**Calculated minimum direct gaps for crystals that contain barium**

Here are calculated values for 8 crystals that contain barium, covering minimum direct gaps, obtained with PBE using VASP 6.6.1. Before these calculations, all structures had been relaxed with PBEsol. The mean atomic mass does not depend on the calculations at all, as it is fixed by the formula.

| crystal | structure | mean atomic mass (u) | minimum direct gap (eV) |
|---|---|---|---|
| BaSrTi2O6 | Amm2 | 42 | 2.311 |
| Ba2ScNbO6 | P4/mmm | 51 | 0.631 |
| BaCaSn2O6 | Pm | 51 | 1.456 |
| Ba2TiSnO6 | Pmm2 | 54 | 2.634 |
| Ba2GeO4 | Pnma | 59 | 4.327 |
| BaSrHfSnO6 | P4/nmm | 62 | 2.601 |
| Ba2LaTaO6 | C2/m | 69 | 3.828 |
| BaBr2 | Pnma | 99 | 4.242 |

Crystals with a higher mean atomic mass tend to have a larger minimum direct gap as well, though the trend is not strict. The trend breaks for Ba2LaTaO6 relative to Ba2GeO4, where a higher mean atomic mass (69 u rather than 59 u) comes with a minimum direct gap that is smaller, namely 3.828 eV rather than 4.327 eV.